# Tabulated work function, density of states near the Fermi level and surface energy for films with (11-20) faces

Collected below are the work function, density of states near the Fermi level and surface energy of 15 films with (11-20) faces, obtained from PBE calculations carried out with SIESTA.

| crystal | crystal structure | film | work function (eV) | DOS within 0.2 eV of the Fermi level (states/eV per atom) | surface energy (J/m²) |
|---|---|---|---|---|---|
| TiMoN2(11-20) | P-6m2 | 5.7 Å | 3.583 | 0.7 | 2.75 |
| TaWN2(11-20) | P-6m2 | 7.3 Å | 4.249 | 0.5 | 2.30 |
| Zr2CN(11-20) | R-3m | 9.9 Å | 2.620 | 0.4 | 3.10 |
| HfMoCN(11-20) | P3m1 | 4.5 Å | 3.418 | 0.7 | 2.70 |
| LuRuS2(11-20) | R-3m | 3.9 Å | 3.789 | 0.9 | 0.85 |
| Ca2P(11-20) | R-3m | 14.6 Å | 2.573 | 0.5 | 0.69 |
| AlAg(11-20) | WC type | 4.4 Å | 4.101 | 0.5 | 1.09 |
| LiYGa4(11-20) | P-6m2 | 4.4 Å | 3.845 | 0.7 | 0.96 |
| Al4CuIr(11-20) | R-3m | 8.3 Å | 4.243 | 0.5 | 1.49 |
| CoNiPd(11-20) | P3m1 | 6.6 Å | 4.302 | 1.2 | 1.97 |
| FeCoNi(11-20) | P3m1 | 4.0 Å | 4.410 | 1.0 | 2.49 |
| Al2Ni3Cu3(11-20) | R-3m | 6.1 Å | 4.607 | 0.6 | 1.89 |
| NiPt(11-20) | R-3m | 5.4 Å | 4.661 | 1.9 | 2.33 |
| TiAl4(11-20) | R-3m | 8.8 Å | 3.425 | 0.7 | 1.30 |
| NiRu(11-20) | R-3m | 6.6 Å | 4.319 | 1.9 | 2.68 |

Ordering the crystals by density of states near the Fermi level does not bring any clear order into their values of surface energy. The surface energy ranges from 0.69 J/m² for Ca2P(11-20) to 3.10 J/m² for Zr2CN(11-20). A mean surface energy of 2.71 J/m² holds for the 4 crystals that contain nitrogen, and one of 1.61 J/m² for all other entries.